### Computed bulk modulus, isotopically pure lattice thermal conductivity at 300 K and shear modulus of crystals that contain thallium

Here 13 crystals that contain thallium appear with their bulk modulus, isotopically pure lattice thermal conductivity at 300 K and shear modulus, each computed with PBEsol using VASP.

| crystal | structure | bulk modulus (GPa) | lattice thermal conductivity at 300 K, single isotopes (W/(m K)) | shear modulus (GPa) |
|---|---|---|---|---|
| ZnTlF3 | cubic perovskite | 85.3 | 1.76 | 32.08 |
| NaTlO2 | R-3m | 84.2 | 5.39 | 42.30 |
| RbTlO2 | R-3m | 80.5 | 4.07 | 29.99 |
| AlTlAsP | R3m | 62.8 | 16.05 | 31.67 |
| InTlS2 | R-3m | 55.3 | 1.26 | 25.28 |
| YTlS2 | R-3m | 51.6 | 2.18 | 29.43 |
| TlBiS2 | R-3m | 47.6 | 1.24 | 24.75 |
| YTlSe2 | R-3m | 44.9 | 1.59 | 26.10 |
| TlAgHg2Te4 | I-42m | 41.4 | 1.63 | 13.36 |
| YTlTe2 | R-3m | 35.8 | 1.27 | 21.66 |
| TlBiTe2 | R-3m | 35.0 | 1.33 | 20.93 |
| InTlSe2 | I4/mcm | 30.1 | 0.62 | 14.84 |
| InTlTe2 | I4/mcm | 26.9 | 0.46 | 15.67 |

In most pairs of crystals, the one with the higher isotopically pure lattice thermal conductivity at 300 K also has the higher bulk modulus. TlAgHg2Te4 breaks the pattern relative to InTlS2. Its isotopically pure lattice thermal conductivity at 300 K is higher (1.63 W/(m K) against 1.26 W/(m K)), and still its bulk modulus is lower (41.4 GPa against 55.3 GPa).

The isotopically pure lattice thermal conductivity at 300 K peaks at 16.05 W/(m K) for AlTlAsP and bottoms out at 0.46 W/(m K) for InTlTe2. Along YTlS2 2.18 W/(m K), YTlSe2 1.59 W/(m K), YTlTe2 1.27 W/(m K), one element descends its group and the isotopically pure lattice thermal conductivity at 300 K falls step by step.